Each of the 7 point defects in crystals that contain molybdenum below appears with its maximum gap near the Fermi level and defect formation energy. The values come from calculations with rev-vdW-DF2 in Quantum ESPRESSO.

\begin{tabular}{lrrrr}
\hline
crystal & crystal structure & defect & max. gap near the Fermi level (eV) & defect formation energy (eV) \\
\hline
WMoSe4 & P-6m2 & W-on-Se antisite (next to 3 W), cell of 24 atoms & 0.47 & 5.7 \\
WMoTe3S & P3m1 & W-on-Te antisite (site 2 of 3), cell of 24 atoms & 0.26 & 4.7 \\
WMoTe2Se2 & P-6m2 & Te vacancy, cell of 23 atoms & 0.23 & 2.3 \\
WMoO6 & Amm2 & W-on-Mo antisite, cell of 32 atoms & 0.32 & -0.6 \\
WMoTe4 & P-6m2 & Mo-on-W antisite, cell of 24 atoms & 0.70 & -0.6 \\
MoTeSe & P-6m2 & Se-on-Te antisite, −0.75\% biaxial strain in the (0001) plane, cell of 24 atoms & 0.44 & -0.9 \\
WMoTe2S2 & P3m1 & Li interstitial, cell of 25 atoms & 0.39 & -1.2 \\
\hline
\end{tabular}

The defect formation energy ranges from -1.2 eV for the Li interstitial in WMoTe2S2 to 5.7 eV for the W-on-Se antisite in WMoSe4. The maximum gap near the Fermi level varies from crystal to crystal without any evident link to the defect formation energy. These energies describe neutral defects, for atoms exchanged with the pure elements.